The table below lists the shear modulus, volume per atom, minimum optical phonon frequency and maximum zone-centre phonon frequency without LO shift of 13 crystals of three elements, all calculated with PET-OMat-S in UPET 0.3.1.

```json
[
  {"crystal": "Mn2CoNi", "structure": "P4/mmm", "shear modulus (GPa)": 73.67, "volume per atom (Å³)": 12.047, "min. optical phonon at Γ (cm⁻¹)": 183, "max. phonon at Γ, no LO shift (cm⁻¹)": 264},
  {"crystal": "Sc5TiN6", "structure": "P-3m1", "shear modulus (GPa)": 157.76, "volume per atom (Å³)": 11.152, "min. optical phonon at Γ (cm⁻¹)": 114, "max. phonon at Γ, no LO shift (cm⁻¹)": 627},
  {"crystal": "ZrHfN2", "structure": "R3m", "shear modulus (GPa)": 74.25, "volume per atom (Å³)": 15.066, "min. optical phonon at Γ (cm⁻¹)": 110, "max. phonon at Γ, no LO shift (cm⁻¹)": 508},
  {"crystal": "TiNiSi4", "structure": "F222", "shear modulus (GPa)": 38.83, "volume per atom (Å³)": 13.325, "min. optical phonon at Γ (cm⁻¹)": 71, "max. phonon at Γ, no LO shift (cm⁻¹)": 438},
  {"crystal": "GaIn3P4", "structure": "P-43m", "shear modulus (GPa)": 33.57, "volume per atom (Å³)": 24.960, "min. optical phonon at Γ (cm⁻¹)": 64, "max. phonon at Γ, no LO shift (cm⁻¹)": 316},
  {"crystal": "AlIn4P5", "structure": "Imm2", "shear modulus (GPa)": 34.19, "volume per atom (Å³)": 25.159, "min. optical phonon at Γ (cm⁻¹)": 57, "max. phonon at Γ, no LO shift (cm⁻¹)": 403},
  {"crystal": "Ta5Al2C3", "structure": "R-3m", "shear modulus (GPa)": 124.56, "volume per atom (Å³)": 13.883, "min. optical phonon at Γ (cm⁻¹)": 55, "max. phonon at Γ, no LO shift (cm⁻¹)": 650},
  {"crystal": "TaRu3Si2", "structure": "P4/mmm", "shear modulus (GPa)": 91.39, "volume per atom (Å³)": 13.699, "min. optical phonon at Γ (cm⁻¹)": 49, "max. phonon at Γ, no LO shift (cm⁻¹)": 402},
  {"crystal": "In2GeTe", "structure": "I-42d", "shear modulus (GPa)": 18.59, "volume per atom (Å³)": 34.193, "min. optical phonon at Γ (cm⁻¹)": 41, "max. phonon at Γ, no LO shift (cm⁻¹)": 225},
  {"crystal": "Cd3NiS4", "structure": "Amm2", "shear modulus (GPa)": 16.27, "volume per atom (Å³)": 23.548, "min. optical phonon at Γ (cm⁻¹)": 40, "max. phonon at Γ, no LO shift (cm⁻¹)": 296},
  {"crystal": "ZnCd3Te4", "structure": "P3m1", "shear modulus (GPa)": 14.50, "volume per atom (Å³)": 34.636, "min. optical phonon at Γ (cm⁻¹)": 25, "max. phonon at Γ, no LO shift (cm⁻¹)": 169},
  {"crystal": "CuAuI2", "structure": "P3m1", "shear modulus (GPa)": 10.78, "volume per atom (Å³)": 31.182, "min. optical phonon at Γ (cm⁻¹)": 22, "max. phonon at Γ, no LO shift (cm⁻¹)": 142},
  {"crystal": "Zr3MoN4", "structure": "Cmmm", "shear modulus (GPa)": 112.88, "volume per atom (Å³)": 11.598, "min. optical phonon at Γ (cm⁻¹)": -75, "max. phonon at Γ, no LO shift (cm⁻¹)": 530}
]
```

Of all the crystals in the table, Sc5TiN6 has the highest shear modulus, 157.76 GPa, and CuAuI2 the lowest, 10.78 GPa. Broadly speaking, the crystals with a higher maximum zone-centre phonon frequency without LO shift are also those with a higher shear modulus, though the link is a tendency rather than a rule. A case that runs against it is TiNiSi4, whose maximum zone-centre phonon frequency without LO shift of 438 cm⁻¹ exceeds the 402 cm⁻¹ of TaRu3Si2, while its shear modulus of 38.83 GPa is lower than the value for TaRu3Si2, 91.39 GPa. Likewise, GaIn3P4 has a higher maximum zone-centre phonon frequency without LO shift than Mn2CoNi (316 cm⁻¹ versus 264 cm⁻¹), but its shear modulus is lower, with 33.57 GPa for GaIn3P4 compared with 73.67 GPa for Mn2CoNi. For the 3 crystals that contain nitrogen, the shear modulus averages 114.96 GPa, whereas the remaining crystals have a mean of 45.63 GPa. When a phonon frequency in the table carries a minus sign, the mode is in fact imaginary. Such a mode indicates that the structure is unstable in the form considered here, and the entry should be read with that in mind.